## Table of density of states near the Fermi level, surface energy and work function: films with (100) faces that contain silicon

For 12 films with (100) faces that contain silicon I calculated the density of states near the Fermi level, surface energy and work function with PBEsol, using Quantum ESPRESSO 7.5. The results are in the table.

| crystal | crystal structure | film | DOS within 0.2 eV of the Fermi level (states/eV per atom) | surface energy (J/m²) | work function (eV) |
|---|---|---|---|---|---|
| CaSi(100) | Cmcm | 13.5 Å | 0.54 | 1.12 | 3.52 |
| SiGe2C(100) | Pmn2_1 | 9.3 Å | 0.26 | 1.39 | 4.54 |
| TiNiSiGe(100) | Pmn2_1 | 7.6 Å | 0.49 | 1.40 | 4.34 |
| Cu3Si(100) | I4/mmm | 5.4 Å | 0.42 | 1.70 | 4.77 |
| HfTiSi2(100) | Pmn2_1 | 5.5 Å | 0.53 | 2.12 | 4.00 |
| YRu2Si2(100) | I4/mmm | 6.2 Å | 0.67 | 2.46 | 4.45 |
| HfNi2Si2(100) | I4/mmm | 5.6 Å | 0.75 | 2.50 | 4.68 |
| MnCoSi(100) | Pnma | 11.2 Å | 0.65 | 2.57 | 4.21 |
| HfCoNiSi2(100) | I-4m2 | 7.4 Å | 0.74 | 2.59 | 4.51 |
| ZrCoNiSi2(100) | I-4m2 | 5.6 Å | 0.97 | 2.64 | 4.58 |
| WMoSi4(100) | C2/m | 3.9 Å | 1.13 | 2.65 | 4.46 |
| Zr2Si(100) | I4/mcm | 13.1 Å | 0.72 | 2.65 | 2.93 |

On the whole, the surface energy is higher where the density of states near the Fermi level is higher. I note CaSi(100) against Cu3Si(100) as an exception: the density of states near the Fermi level is 0.54 states/eV per atom vs. 0.42 states/eV per atom, so the density of states near the Fermi level of CaSi(100) is higher, while its surface energy, 1.12 J/m², is lower than the 1.70 J/m² I get for Cu3Si(100).

CaSi(100) and HfTiSi2(100) have nearly the same density of states near the Fermi level (0.54 states/eV per atom and 0.53 states/eV per atom) but clearly different surface energies: 1.12 J/m² and 2.12 J/m². The density of states near the Fermi level ranges from 0.26 states/eV per atom for SiGe2C(100) to 1.13 states/eV per atom for WMoSi4(100).